Surface energy and mean nearest-neighbour distance calculated for films that contain scandium

This memo collects calculated surface energy and mean nearest-neighbour distance for 11 films that contain scandium. The calculations were run with PET-OMAD-S in UPET 0.3.1.

```
crystal          crystal structure    film  surface energy (J/m²)  mean nearest-neighbour distance (Å)
Sc2GeTe3Se(010)               Imm2   5.9 Å                   0.25                               2.6963
YSc2InN4(100)                I-4m2   4.6 Å                   0.98                               2.1698
ScCu(010)                     Cmcm  14.8 Å                   1.10                               2.6271
ScAu2(001)                  I4/mmm   4.4 Å                   1.44                               2.8712
Y2ScAlN4(11-20)                R3m   6.6 Å                   1.95                               2.0616
ScGaN2(001)                  Fd-3m   6.5 Å                   1.03                               2.1314
ScGe(010)                     Cmcm  15.2 Å                   1.06                               2.6788
CuScO2(11-20)             P6_3/mmc   4.9 Å                   1.20                               1.8652
ScBN2(001)                    C2/m   4.9 Å                   0.54                               1.6578
Sc2Si2O7(110)                 C2/m   5.1 Å                   1.02                               1.7087
ScS(001)                 rock salt  10.3 Å                   0.61                               2.5181
```

In this table, the surface energy and the mean nearest-neighbour distance show no clear relation to each other. The largest mean nearest-neighbour distance in the table belongs to ScAu2(001) (2.8712 Å), and the smallest belongs to ScBN2(001) (1.6578 Å).